# Computed band gap and effective electron mass for crystals of space group Pnma

PBE calculations performed in CP2K 2026.2 provide the band gap and effective electron mass of the 10 crystals of space group Pnma collected here. Unlike the other columns, the mean atomic mass is determined by the formula alone and was not calculated.

```
crystal  band gap (eV)  electron mass (mₑ)  mean atomic mass (u)
SnAs2S4           0.68                0.27                  56.7
SrCaSn            0.30                0.19                  82.1
SrCaSi            0.51                0.20                  51.9
Li2HClO           5.14                0.57                  13.3
GeAs2S4           0.72                0.29                  50.1
CaZrS3            1.23                0.44                  45.5
YF3               7.63                1.27                  36.5
Al2GeO5           3.57                0.40                  25.8
PbAs2S4           0.76                0.27                  69.3
TlAgTe            0.61                0.18                 146.6
```

A larger effective electron mass is, for most entries, accompanied by a larger band gap. The trend does not hold for SrCaSn and TlAgTe. Although the effective electron mass of SrCaSn, 0.19 mₑ, is larger than that of TlAgTe, 0.18 mₑ, the band gap of SrCaSn (0.30 eV) is smaller than that of TlAgTe (0.61 eV). YF3 and TlAgTe mark the two ends of the effective electron mass range, at 1.27 mₑ and 0.18 mₑ respectively.